**Calculated band gaps for crystals of space group Cmmm**

This table holds calculated band gaps for 9 crystals of space group Cmmm. The calculations used revPBE and were run in GPAW. The crystal structures used here had been relaxed beforehand with r2SCAN. Unlike the other columns, the mean atomic mass follows from the formula alone and needs no calculation.

| crystal | band gap (eV) | mean atomic mass (u) |
|---|---|---|
| Ta3Ga | 0.00 | 153 |
| GaMo3 | 0.00 | 89 |
| Tl6SiGeF14 | 3.59 | 72 |
| Ba3HfSn2O9 | 2.26 | 65 |
| Ba3Zr2HfO9 | 3.32 | 61 |
| V3Ga | 0.00 | 56 |
| ScTaN2O | 1.52 | 54 |
| Li7Pb2 | 0.00 | 51 |
| ScNbN2O | 1.24 | 36 |

Averaged over the 3 crystals that contain gallium, the band gap is 0.00 eV. For the rest it is 1.99 eV. Across the table, the band gap and the mean atomic mass vary without a clear pattern between them.